For 7 crystals with the cubic Laves structure, bulk modulus, density of states near the Fermi level, lattice parameter a and minimum optical phonon frequency were calculated with PBE in CP2K 2026.2, and the table gives the results.

```
crystal  bulk modulus (GPa)  DOS within 0.2 eV of the Fermi level (states/eV per atom)  a (Å)  min. optical phonon at Γ (cm⁻¹)
Au2Bi                 105.3                                                      0.236  8.086                             21.4
Li2Pb                  25.3                                                      0.444  8.025                            -30.1
YAl2                   79.4                                                      0.584  7.870                            157.9
LuAl2                  83.7                                                      0.577  7.736                             82.8
ScAl2                  88.0                                                      0.603  7.570                            158.7
HfAl2                 116.6                                                      0.327  7.459                            109.7
V2W                   237.2                                                      0.543  6.987                            145.3
```

Where the density of states near the Fermi level is higher, the minimum optical phonon frequency is mostly higher too. An exception is Li2Pb. Its density of states near the Fermi level, 0.444 states/eV per atom, is higher than that of Au2Bi, 0.236 states/eV per atom, but its minimum optical phonon frequency, -30.1 cm⁻¹, is lower than the 21.4 cm⁻¹ of Au2Bi.

As usual, negative values in the phonon table mark imaginary frequencies, so the structure is not stable in its present form.